Density of states near the Fermi level and substitution energy for point defects in crystals that contain aluminium

For 10 point defects in crystals that contain aluminium, the table gives the density of states near the Fermi level and substitution energy, as calculated with PBE in Quantum ESPRESSO.

```
crystal,crystal structure,defect,DOS within 0.4 eV of the Fermi level (states/eV per atom),substitution energy (eV)
Al3Ga3PN5,P3m1,"Cd-doped, cell of 36 atoms",0.034,1.202
AlGa3As2N2,P3m1,"Sn-doped, cell of 32 atoms",0.133,1.998
Al3Pt2,P-3m1,"Cd-doped, cell of 30 atoms",0.218,1.609
Al3Pd2,P-3m1,"Pt-doped, cell of 30 atoms",0.242,-0.564
TiTaAl6,P4/mmm,"Sn-doped, cell of 32 atoms",0.298,1.311
Ta6AlSiC4,P-6m2,"As-doped, cell of 48 atoms",0.347,0.372
HfNbAlC,P-3m1,"N-doped, cell of 32 atoms",0.359,-0.731
ZnAl3,Cu3Au type,"Cd-doped, cell of 32 atoms",0.389,0.473
AlNiAg,I4mm,"Co-doped, cell of 27 atoms",0.430,0.574
Ti4AlCdC2,P-6m2,"Fe-doped, cell of 32 atoms",0.668,1.936
```

The highest substitution energy belongs to Sn-doped AlGa3As2N2, at 1.998 eV. The lowest belongs to N-doped HfNbAlC, at -0.731 eV. In this table, density of states near the Fermi level and substitution energy show no clear relation. The energies below are for neutral defects, with the pure elements as the source and sink of exchanged atoms.